We calculated the density of states near the Fermi level and distance to the site's neighbours of 15 point defects in crystals that contain cobalt with PBEsol as implemented in VASP, and the table that follows reports the values obtained.

| crystal | crystal structure | defect | DOS within 0.4 eV of the Fermi level (states/eV per atom) | mean distance to neighbours (Å) |
|---|---|---|---|---|
| CoNi3Si2 | Pmc2_1 | As-doped, cell of 24 atoms | 0.49 | 2.42 |
| CsCoCl3 | P6_3/mmc | Cu-doped, cell of 30 atoms | 0.64 | 2.43 |
| CoNiPt2Si2 | R3m | 12.5% Zn | 0.60 | 2.44 |
| TiNbCo6 | P4/mmm | Ta-doped, cell of 32 atoms | 1.27 | 2.53 |
| MnCo6Pt | P4/mmm | 8.33% Zn | 1.34 | 2.53 |
| Al3CoNiCu | Amm2 | Pt-doped, cell of 24 atoms | 0.42 | 2.57 |
| Co3Cu3Pt2 | P4mm | 12.5% Ir | 0.90 | 2.57 |
| Fe3Co4Ni5 | Pmm2 | 25% Au | 0.85 | 2.58 |
| Co3PtSi4 | R3 | 25% Ni | 0.94 | 2.59 |
| ScCo2Sn | Heusler | Hf-doped, cell of 32 atoms | 0.53 | 2.63 |
| AlCo | NiAs type | 12.5% In | 0.88 | 2.65 |
| CoRuSi2 | P4/mmm | Ge-doped, cell of 32 atoms | 0.48 | 2.68 |
| Al6CoCu2Ag | P3m1 | Mg-doped, cell of 30 atoms | 0.26 | 2.74 |
| TiCo2 | cubic Laves | 12.5% Zr | 1.37 | 2.80 |
| Al2CoNi4Si3 | Amm2 | 25% Ag | 0.46 | 3.04 |

The density of states near the Fermi level of TiCo2 with 12.5% Zr, 1.37 states/eV per atom, is the highest in the set, whereas that of Mg-doped Al6CoCu2Ag, 0.26 states/eV per atom, is the lowest. Sorting the crystals by distance to the site's neighbours does not bring their density of states near the Fermi level into any recognizable order. The mean density of states near the Fermi level amounts to 0.51 states/eV per atom among the 4 crystals that contain aluminium and to 0.86 states/eV per atom among the remaining ones. With distance to the site's neighbours values of 2.57 Å and 2.59 Å, Pt-doped Al3CoNiCu and Co3PtSi4 with 25% Ni are nearly equal in this respect, while their density of states near the Fermi level values, 0.42 states/eV per atom and 0.94 states/eV per atom, are clearly apart.